For 10 crystals of space group I4mm that contain oxygen, the lattice parameter a and refractive index given below were computed with VASP at the PBE level.

```
crystal    a (Å)  long-wavelength refractive index
SrMgTi2O6   5.34                              2.07
BaSrZr2O6   5.94                              2.17
RbKHgO2     4.13                              1.74
CaTi2PbO6   5.38                              2.35
BaTi2PbO6   5.50                              2.38
ZrTiPb2O6   5.70                              2.53
MgTi2PbO6   5.37                              2.23
ScBiSO2     3.72                              3.05
SrTi2PbO6   5.53                              2.51
ZrTiGe2O6   5.44                              2.37
```

A comparison of the lattice parameter a with the refractive index yields no discernible pattern across this set. Along MgTi2PbO6 2.23, CaTi2PbO6 2.35, SrTi2PbO6 2.51, BaTi2PbO6 2.38, the refractive index changes direction as the varied element moves down the group.